## Point defects in crystals that contain aluminium compared by maximum shift of a host atom and defect formation energy

This table covers 10 point defects in crystals that contain aluminium and gives maximum shift of a host atom and defect formation energy for each. The values come from SevenNet-l3i5 calculations run in SevenNet 0.13.0.

```
crystal,crystal structure,defect,max. shift of a host atom (Å),defect formation energy (eV)
Al2Ga3Sb3As2,Imm2,"Ga-on-Al antisite, cell of 30 atoms",0.0,0.1
AlGaIn4As6,Cm,"In vacancy (site 2 of 2), cell of 35 atoms",0.4,1.8
Al2Ru,I4/mmm,"Al-on-Ru antisite, cell of 27 atoms",0.1,0.3
AlGaPN,P3m1,"P vacancy, cell of 35 atoms",0.4,1.7
AlGa2Sb3,I-4m2,"Sb vacancy (next to 4 Ga), −1% biaxial strain in the (001) plane, cell of 29 atoms",0.2,1.8
Al2Ga4InSb7,R3m,"Ga-on-Al antisite (site 1 of 2), cell of 42 atoms",0.0,0.1
AlGa2SbAs2,Imm2,"Ga vacancy (next to 4 As), cell of 29 atoms",0.2,1.9
Hf4Al2CN,P-3m1,"Al interstitial, cell of 33 atoms",0.9,-0.1
AlIn5N6,P3m1,"In vacancy (site 4 of 5), cell of 35 atoms",0.2,6.3
Al7Cu,C2/m,"Cu-on-Al antisite (site 2 of 4), cell of 32 atoms",0.3,-0.2
```

No clear link between maximum shift of a host atom and defect formation energy appears here.